## Calculated band gaps of crystals with the cubic perovskite structure

What follows is a table of band gaps for 12 crystals with the cubic perovskite structure, computed with GPAW 26.7.0 at the MS2 level. The geometries come from an earlier relaxation with r2SCAN and were kept as they were for the present calculations. The mean atomic mass in the table is not a result of the calculations but follows directly from the chemical formula.

```
crystal	band gap (eV)	mean atomic mass (u)
CsPbBr3	1.749	116
LaAlO3	3.674	43
CaZrO3	3.712	36
BaWO3	0.000	74
RbNiF3	3.003	40
CsCdBr3	1.181	97
SrSnO3	1.816	51
CaSnO3	2.192	41
BaTiO3	2.118	47
ScAlO3	1.808	24
CaWO3	0.000	54
BaSnO3	1.216	61
```

Looking at the mean atomic mass and the band gap side by side, one tends to fall as the other rises: a higher mean atomic mass mostly comes with a smaller band gap. Set against ScAlO3, LaAlO3 breaks the pattern: with 43 u its mean atomic mass is higher than the 24 u of ScAlO3, but with 3.674 eV its band gap is larger than the 1.808 eV of ScAlO3. In the series CaSnO3 2.192 eV, SrSnO3 1.816 eV, BaSnO3 1.216 eV, where only one element changes as it moves down its group, the band gap falls at every step.